# Calculated minimum optical phonon frequency, elastic constant C44 and Poisson's ratio of crystals that contain tungsten

The table below lists the minimum optical phonon frequency, elastic constant C44 and Poisson's ratio of 8 crystals that contain tungsten, all calculated with r2SCAN in the unnamed plane-wave code.

| crystal | structure | min. optical phonon at Γ (cm⁻¹) | C44 (GPa) | Poisson's ratio |
|---|---|---|---|---|
| TaWGe4 | P4/mmm | 121.1 | 172.91 | 0.18 |
| TaNb2W | Heusler | 142.3 | 44.54 | 0.38 |
| TaW2N3 | P-62m | 118.2 | 145.42 | 0.28 |
| TiWGe | I4mm | 173.7 | 98.76 | 0.27 |
| WN2 | P-6m2 | 564.9 | 231.19 | 0.24 |
| Ta3WC2 | P3m1 | 73.0 | 137.88 | 0.27 |
| TaW2Mo | P4mm | 119.5 | 111.99 | 0.30 |
| BaWO4 | I4_1/a | 62.2 | 28.53 | 0.32 |

As a rule of thumb, a higher elastic constant C44 goes with a lower Poisson's ratio in this table, with some exceptions. TaW2N3 and TiWGe go against this. Although TaW2N3 has the higher elastic constant C44 of the two (145.42 GPa and 98.76 GPa), its Poisson's ratio of 0.28 is higher than the 0.27 of TiWGe.